## Table of maximum gap near the Fermi level and maximum atomic spin moment for point defects in crystals that contain zinc

Listed below are 6 point defects in crystals that contain zinc and their maximum gap near the Fermi level and maximum atomic spin moment, each computed in the unnamed code with HSEsol. These calculations start from structures relaxed with a different method, r2SCAN.

| crystal | crystal structure | defect | max. gap near the Fermi level (eV) | max. spin moment of an atom (μB) |
|---|---|---|---|---|
| MgZn7O8 | Amm2 | Zn vacancy (site 2 of 4), cell of 31 atoms | 1.3 | 0.4 |
| Zn2CdHgS4 | P3m1 | Mn-doped, cell of 32 atoms | 1.7 | 4.3 |
| MgZnO2 | Pmc2_1 | Mg vacancy, cell of 31 atoms | 2.7 | 0.5 |
| K2MgZnF6 | Fm-3m | 25% Tl | 3.4 | 0.2 |
| TiZnO3 | R-3 | Zn vacancy, cell of 39 atoms | 4.1 | 0.3 |
| MgZn3F8 | Immm | F vacancy (site 1 of 3), cell of 35 atoms | 4.2 | 0.0 |

Of the crystals listed, the F vacancy in MgZn3F8 has the largest maximum gap near the Fermi level, 4.2 eV, and the Zn vacancy in MgZn7O8 has the smallest maximum gap near the Fermi level, 1.3 eV. In general, the maximum gap near the Fermi level is smaller where the maximum atomic spin moment is larger. A counterexample is Mn-doped Zn2CdHgS4, whose maximum atomic spin moment (4.3 μB) is larger than that of the Zn vacancy in MgZn7O8 (0.4 μB) but whose maximum gap near the Fermi level (1.7 eV) is larger than the value for the Zn vacancy in MgZn7O8 (1.3 eV).